# Formation energy and minimum direct gap in crystals of space group P4/mmm

Using GPAW and the LDA method, we computed the formation energy and minimum direct gap for 9 crystals of space group P4/mmm, and the table gathers them in one place. The mean atomic mass was not computed in the calculations but derived from the formula. These results say nothing about whether each crystal can be made in practice, and some of the crystals exist only as calculated structures.

| crystal | mean atomic mass (u) | formation energy (eV/atom) | minimum direct gap (eV) |
|---|---|---|---|
| RbNaPb2I6 | 128.4 | -1.059 | 0.949 |
| ZrTiGe2O6 | 38.0 | -2.309 | 1.432 |
| ZrTi2Pb3O9 | 63.5 | -2.640 | 1.542 |
| La2ScAlO6 | 44.6 | -3.692 | 2.865 |
| ZrSn2Pb3O9 | 72.9 | -2.044 | 2.535 |
| Ba2TiSnO6 | 53.7 | -3.031 | 2.982 |
| CsPbIBr2 | 125.4 | -1.429 | 0.959 |
| TaAlPb2O6 | 71.8 | -2.533 | 1.335 |
| SrCaHf2O6 | 58.1 | -3.607 | 3.708 |

As a rule of thumb, the minimum direct gap runs against the formation energy here. A crystal whose formation energy is higher mostly has a minimum direct gap that is smaller. One exception is ZrSn2Pb3O9. Its formation energy of -2.044 eV/atom is higher than the -2.533 eV/atom of TaAlPb2O6, but its minimum direct gap, at 2.535 eV, is larger than that of TaAlPb2O6, at 1.335 eV. Of all the crystals in the table, RbNaPb2I6 has the highest formation energy, at -1.059 eV/atom, and La2ScAlO6 has the lowest, at -3.692 eV/atom.